The table lists 8 sheets that contain sulfur with their electron affinity, ionisation energy and band gap. All values come from rSCAN calculations run in GPAW. The structures were relaxed beforehand. That was done with PBE+D3(BJ).

| crystal | form | electron affinity (eV) | ionisation energy (eV) | band gap (eV) |
|---|---|---|---|---|
| Cu2WSe2S2 | single layer | 4.1 | 5.7 | 1.59 |
| ZrHf3Se4S4 | single layer | 5.2 | 6.1 | 0.91 |
| VS2 | single layer | 5.9 | 6.3 | 0.46 |
| HfSnS4 | 3 layers | 6.4 | 6.9 | 0.50 |
| ZrSnS4 | single layer | 6.3 | 6.9 | 0.59 |
| MoS2 | 2 layers | 4.4 | 5.7 | 1.31 |
| WS2 | single layer | 3.9 | 6.0 | 2.04 |
| PtS2 | 2 layers | 4.9 | 5.8 | 0.90 |

WS2 has the largest band gap here, 2.04 eV. VS2 has the smallest, 0.46 eV. The band gap and the electron affinity tend to go opposite ways. A larger band gap usually comes with a smaller electron affinity. There can be exceptions. Compare ZrHf3Se4S4 with PtS2. The band gap is 0.91 eV for ZrHf3Se4S4 and 0.90 eV for PtS2. The electron affinity is 5.2 eV for ZrHf3Se4S4 and 4.9 eV for PtS2. So here the trend breaks, since the electron affinity of ZrHf3Se4S4 is larger.